For 8 films that contain hafnium, the work function and density of states near the Fermi level given here were computed at the PBEsol level using VASP.

| crystal | crystal structure | film | work function (eV) | DOS within 0.2 eV of the Fermi level (states/eV per atom) |
|---|---|---|---|---|
| ScHf5(10-10) | P-62m | 14.3 Å | 3.292 | 0.82 |
| Zr3Hf(11-20) | P-6m2 | 6.4 Å | 3.325 | 1.44 |
| HfTiN(100) | Pmn2_1 | 4.7 Å | 3.537 | 1.00 |
| HfCd(110) | P4/nmm | 8.6 Å | 3.818 | 0.80 |
| HfSi(001) | Pnma | 7.8 Å | 4.093 | 0.79 |
| HfRe2(10-10) | P6_3/mmc | 13.6 Å | 4.128 | 0.77 |
| Hf2NiRu(110) | P4/mmm | 8.9 Å | 4.203 | 0.80 |
| HfGe2(001) | Cmcm | 3.8 Å | 4.448 | 0.78 |

Among the crystals listed, HfGe2(001) has the largest work function, at 4.448 eV, while ScHf5(10-10) has the smallest, at 3.292 eV. A higher density of states near the Fermi level usually goes with a smaller work function in this table. A case that does not fit is the comparison of Hf2NiRu(110) (density of states near the Fermi level 0.80 states/eV per atom, work function 4.203 eV) with HfSi(001) (density of states near the Fermi level 0.79 states/eV per atom, work function 4.093 eV), where the higher density of states near the Fermi level is accompanied by a larger work function.